Calculations with MACE-MPA-0 in MACE gave the volume per atom, formation energy and density shown here. The table contains 13 crystals that contain strontium. The column with the mean atomic mass comes from the formula alone.

| crystal | structure | volume per atom (Å³) | formation energy (eV/atom) | mean atomic mass (u) | density (g/cm³) |
|---|---|---|---|---|---|
| SrSc2ZrO6 | P4/mmm | 13.0 | -2.997 | 36.48 | 4.6 |
| BaSrZrSnO6 | Pmm2 | 14.7 | -2.856 | 53.09 | 6.0 |
| SrCaPb2O6 | I-42m | 14.9 | -1.828 | 63.81 | 7.1 |
| BaSrZrTiO6 | Pm | 13.9 | -3.295 | 46.00 | 5.5 |
| SrHfO3 | Imma | 13.9 | -3.555 | 62.82 | 7.5 |
| SrCaIr3O8 | R3m | 13.9 | -1.596 | 64.03 | 7.6 |
| SrPd5 | P6/mmm | 19.3 | -0.377 | 103.29 | 8.9 |
| SrCaTi2O6 | R3m | 12.2 | -3.267 | 31.94 | 4.4 |
| Sr2Bi2O5 | P2_1/c | 18.3 | -2.105 | 74.80 | 6.8 |
| Sr2NbSnO6 | Fm-3m | 13.9 | -2.585 | 48.29 | 5.8 |
| SrTiO3 | P6_3/mmc | 12.7 | -3.254 | 36.70 | 4.8 |
| SrIr2 | cubic Laves | 19.4 | -0.266 | 157.35 | 13.5 |
| SrZrHfPbO6 | R3m | 14.8 | -3.050 | 66.05 | 7.4 |

The formation energy ranges from -3.555 eV/atom for SrHfO3 to -0.266 eV/atom for SrIr2. The mean atomic mass mostly rises with the formation energy. Crystals with a higher formation energy usually show a higher mean atomic mass.

SrSc2ZrO6 and SrHfO3 form an exception. The formation energy of SrSc2ZrO6 is -2.997 eV/atom, against -3.555 eV/atom for SrHfO3. The mean atomic mass of SrSc2ZrO6 is 36.48 u, which is lower than the 62.82 u of SrHfO3. Split the table by whether the crystals contain titanium. The 3 that do have a mean formation energy of -3.272 eV/atom. The others average -2.122 eV/atom.